Computed band gaps for crystals that contain selenium

Calculations with r2SCAN+D3(BJ) in GPAW 26.7.0 gave the band gaps of 13 crystals that contain selenium, which are collected in the table below. Before these calculations, the structures had been relaxed using PBE. The mean atomic mass did not come from the calculations. It was obtained directly from the formula of each crystal.

```
crystal     structure  mean atomic mass (u)  band gap (eV)
Cd2HgSe3         P3m1                   110            0.3
AlInCu2Se4      P-3m1                    73            1.0
TlCuSe2         I-42d                   106            0.0
Cd4Te3Se           Cm                   114            0.8
Zn2Hg2SeS3         Pm                    88            0.5
ZnSe         wurtzite                    72            1.8
CdSeO4           Cmcm                    43            2.3
Cu2SeS           P3m1                    60            0.0
Cd4Te2SeS          Pm                   102            0.5
Mg4TeSe3        P-43m                    58            2.7
ZnIn2Se4        I-42m                    87            1.2
ZnBeTeSe         P3m1                    70            1.8
ZnSeO4           Cmcm                    35            2.5
```

- For the 3 crystals in the table that contain sulfur, the band gap averaged 0.3 eV. The remaining crystals averaged 1.4 eV.
- The table showed a tendency for the band gap to be smaller in crystals where the mean atomic mass was higher.
- This tendency did not hold for Cd4Te3Se and Cu2SeS. Although Cd4Te3Se had the higher mean atomic mass (114 u against 60 u), its band gap of 0.8 eV was larger than the 0.0 eV of Cu2SeS.